## Calculated volumes per atom of crystals that contain beryllium

The following table covers 10 crystals that contain beryllium. The volumes per atom given there were calculated in VASP 6.6.1 with PBEsol. The column for mean atomic mass requires no calculation, since it follows from the formula.

| crystal | structure | volume per atom (Å³) | mean atomic mass (u) |
|---|---|---|---|
| BeGe2O3 | P-3m1 | 10.10 | 33.7 |
| Mg2BeS3 | Imm2 | 19.45 | 25.6 |
| BaBe2Te3 | Cmmm | 27.45 | 89.7 |
| Be3C | I4/mmm | 6.89 | 9.8 |
| Be2C | antifluorite | 6.63 | 10.0 |
| BeH2 | rutile | 5.51 | 3.7 |
| BeTeSe4 | I-4 | 23.80 | 75.4 |
| BeS | I-4m2 | 14.15 | 20.5 |
| BeSnSb2 | P-4m2 | 27.89 | 92.8 |
| CaBe | P4/mmm | 21.09 | 24.5 |

The volume per atom is largest for BeSnSb2 and smallest for BeH2, at 27.89 Å³ and 5.51 Å³. There is a general tendency for the mean atomic mass to be higher where the volume per atom is larger. An exception can be seen in CaBe, whose volume per atom (21.09 Å³) is larger than that of BeGe2O3 (10.10 Å³), while its mean atomic mass (24.5 u) is lower than that of BeGe2O3 (33.7 u).